Crystals of space group C2 and their mean nearest-neighbour distance and minimum direct gap

For 9 crystals of space group C2, the mean nearest-neighbour distance and minimum direct gap were obtained from rev-vdW-DF2 calculations carried out with VASP 6.6.1, and the results are collected in the following table. Unlike the other columns, the mean atomic mass is determined by the formula alone and was not calculated.

| crystal | mean nearest-neighbour distance (Å) | mean atomic mass (u) | minimum direct gap (eV) |
|---|---|---|---|
| TiZnAs2S8 | 2.2284 | 43.30 | 0.3 |
| TiNiP2S6 | 2.1107 | 36.09 | 0.4 |
| V2Sn3O8 | 1.8397 | 45.08 | 2.0 |
| Al3B5N8 | 1.5378 | 15.44 | 3.0 |
| Pt2SnSe4S2 | 2.4846 | 98.76 | 0.5 |
| MgSnP2S6 | 2.1942 | 39.73 | 2.1 |
| PtSnP2Se6 | 2.3063 | 84.96 | 0.7 |
| CoIrCl6 | 2.2691 | 57.98 | 0.9 |
| B2AsN | 1.5955 | 27.64 | 1.4 |

- As a rule, those crystals whose mean atomic mass is higher also have a mean nearest-neighbour distance that is larger.
- Not every pair follows the trend. V2Sn3O8, whose mean atomic mass is higher than that of MgSnP2S6 (45.08 u versus 39.73 u), has a mean nearest-neighbour distance of 1.8397 Å, which is smaller than the 2.1942 Å found for MgSnP2S6.
- At the upper end of the range of mean nearest-neighbour distances stands Pt2SnSe4S2 with 2.4846 Å, and at the lower end Al3B5N8 with 1.5378 Å.

Such calculations leave open whether every crystal listed can be made. Some exist only on paper.